## Crystals of space group P4/mmm: calculated minimum direct gaps

For 8 crystals of space group P4/mmm, the minimum direct gaps were calculated with revPBE in Quantum ESPRESSO. The results are given in the following table. Prior to these calculations, all structures were relaxed with PBE. Unlike the other columns, the mean atomic mass derives from the chemical formula alone.

```
crystal     minimum direct gap (eV)  mean atomic mass (u)
HfTiPb2O6                     1.733                    74
HfSn2Pb3O9                    2.123                    79
TiSnPb2O6                     1.899                    68
TaBrO2                        2.081                    73
TaHO2                         1.655                    53
Ca2ScNbO6                     1.516                    31
TaO2F                         2.587                    58
Sr2ScNbO6                     1.019                    41
```

The minimum direct gap ranges from 1.019 eV for Sr2ScNbO6 to 2.587 eV for TaO2F. A tendency is apparent: where the minimum direct gap is larger, the mean atomic mass is usually higher as well. One exception is TaO2F, compared with HfTiPb2O6. Although the minimum direct gap of TaO2F is larger (2.587 eV against 1.733 eV), its mean atomic mass (58 u) is lower than that of HfTiPb2O6 (74 u). Averaged over the 3 crystals that contain tantalum, the minimum direct gap is 2.108 eV. For the others, the average is 1.658 eV.